### Crystals that contain hydrogen: density and formation energy

For this comparison I took 10 crystals that contain hydrogen and calculated their density and formation energy with r2SCAN+D4, using VASP.

```
crystal          density (g/cm³)  formation energy (eV/atom)
LiHF2 (R-3m)               2.335                       −2.49
NaHF2 (R-3m)               2.256                       −2.42
NaHO (Pbcm)                2.382                       −1.49
NaHO (P2_1/m)              2.176                       −1.48
NaHO (Cmcm)                2.172                       −1.48
NaHO (R3m)                 2.303                       −1.44
AgHF2 (R-3m)               4.444                       −1.40
Cd3H4O5 (P-3m1)            5.547                       −1.19
CdH2O2 (P-3m1)             4.965                       −1.19
CdH2O2 (P3m1)              4.726                       −0.99
```

I see a general tendency for the formation energy to be higher when the density is higher. It is a tendency, not a law. LiHF2 and NaHO (Cmcm) break the pattern. With 2.335 g/cm³, LiHF2 has the higher density (against 2.172 g/cm³ for NaHO (Cmcm)), while its formation energy of −2.49 eV/atom is lower than the −1.48 eV/atom of NaHO (Cmcm). On average, the formation energy is −1.32 eV/atom for the 7 crystals that contain oxygen and −2.10 eV/atom for the rest.